The table below covers 16 crystals that contain tin. For each one it gives the volume per atom and minimum optical phonon frequency as I computed them with PET-MAD-S 1.6 in UPET.

```
crystal,structure,volume per atom (Å³),min. optical phonon at Γ (cm⁻¹)
Si4SnC5,I-4,11.364,230.65
Si3SnC4,Cm,11.729,166.02
SnSiO4,I-4,18.111,123.84
Si3Sn,Fmm2,24.764,111.92
Si4SnC5,R3m,11.485,102.45
InCuSn2P4,I-4,23.443,80.89
Si9Sn,I-4m2,21.448,78.41
HfTiNi2Sn2,Pmn2_1,17.934,77.54
MgSn2P2,R-3m,22.558,68.31
InCu4Sn,F-43m,14.951,47.19
Ga3Pt2Sn,R3m,18.702,41.68
ZnSnSeS,R3m,27.635,37.88
SnPb2TeSe2,I4/mmm,30.569,19.15
SnPb5TeSe5,P3m1,30.164,17.05
Ba2TiSnSe6,Pmm2,29.725,-55.13
Mg3SnTe2Se2,Pmmm,25.218,-99.50
```

The volume per atom and the minimum optical phonon frequency run against each other fairly well: a larger volume per atom mostly means a lower minimum optical phonon frequency, with some exceptions. One case that doesn't fit is Si3Sn compared with InCu4Sn. The volume per atom of Si3Sn is 24.764 Å³ and that of InCu4Sn is 14.951 Å³, but the minimum optical phonon frequency of Si3Sn (111.92 cm⁻¹) is higher than the 47.19 cm⁻¹ of InCu4Sn. A further case is InCuSn2P4 against Ga3Pt2Sn. Although InCuSn2P4 has the larger volume per atom (23.443 Å³ vs. 18.702 Å³), the minimum optical phonon frequency of InCuSn2P4 is higher than that of Ga3Pt2Sn, 80.89 cm⁻¹ vs. 41.68 cm⁻¹. I should point out the negative entries in the table. They are imaginary phonon frequencies, and they show that the structure is not stable in this form.